Results for crystals of space group R-3m that contain selenium: bulk modulus, density, maximum zone-centre phonon frequency without LO shift and elastic constant C11

The following table presents the bulk modulus, density, maximum zone-centre phonon frequency without LO shift and elastic constant C11 of 16 crystals of space group R-3m that contain selenium, as calculated with PET-OMAD-S using UPET 0.3.1.

| crystal | bulk modulus (GPa) | density (g/cm³) | max. phonon at Γ, no LO shift (cm⁻¹) | C11 (GPa) |
|---|---|---|---|---|
| Ge4SeS3 | 70 | 4.93 | 249 | 117.4 |
| InAgSe2 | 69 | 7.29 | 158 | 105.2 |
| Zn2TeSe | 64 | 6.85 | 150 | 95.8 |
| Ni3Pb2Se2 | 62 | 9.74 | 298 | 86.1 |
| ZnPbSe2 | 62 | 7.80 | 160 | 80.7 |
| CdSn3Se4 | 56 | 6.43 | 155 | 79.5 |
| In4Se3 | 50 | 6.53 | 134 | 70.7 |
| SrPb3Se2S2 | 49 | 7.04 | 212 | 81.9 |
| NaGaSe2 | 46 | 4.86 | 236 | 87.3 |
| NaScSe2 | 45 | 4.18 | 279 | 92.1 |
| CsScSe2 | 42 | 4.97 | 269 | 71.9 |
| LuTlSe2 | 41 | 8.34 | 150 | 64.0 |
| RbInSe2 | 39 | 5.27 | 184 | 61.2 |
| ZrSn3Se8 | 34 | 5.74 | 233 | 67.6 |
| RbLaSe2 | 34 | 4.78 | 140 | 57.7 |
| CsBiSe2 | 31 | 6.28 | 147 | 52.0 |

The elastic constant C11 ranges from 52.0 GPa for CsBiSe2 to 117.4 GPa for Ge4SeS3. In general, the elastic constant C11 tends to be higher where the bulk modulus is higher. ZnPbSe2 and NaScSe2 do not follow the tendency. The bulk modulus is 62 GPa for ZnPbSe2 and 45 GPa for NaScSe2, so higher for ZnPbSe2, while the elastic constant C11 of ZnPbSe2 (80.7 GPa) is lower than that of NaScSe2 (92.1 GPa).